On the maximum atomic spin moment and band gap of crystals that contain lithium

The following table gives the maximum atomic spin moment and band gap of 6 crystals that contain lithium. Every value in it was calculated with LDA in SIESTA 5.4.2. For the structures I relied on a prior relaxation with PBEsol, a separate method from the one behind these numbers.

| crystal | max. spin moment of an atom (μB) | band gap (eV) |
|---|---|---|
| Li6CoAs2 (P-62m) | 1.049 | 0.0 |
| Li6CoBi2 (P-62m) | 1.196 | 0.0 |
| Li3FeN2 (Ibam) | 0.031 | 0.0 |
| LiTiCrO4 (Imma) | 2.412 | 0.9 |
| LiVI2F (P2/m) | 2.677 | 0.1 |
| LiVMnO4 (Cmcm) | 4.238 | 0.3 |

If I compare two crystals from the table, the one with the larger maximum atomic spin moment more often than not has the larger band gap. I would point to LiVI2F and LiTiCrO4 as a case that goes against this. Although LiVI2F has the larger maximum atomic spin moment (2.677 μB, compared with 2.412 μB), its band gap (0.1 eV) is smaller than that of LiTiCrO4 (0.9 eV).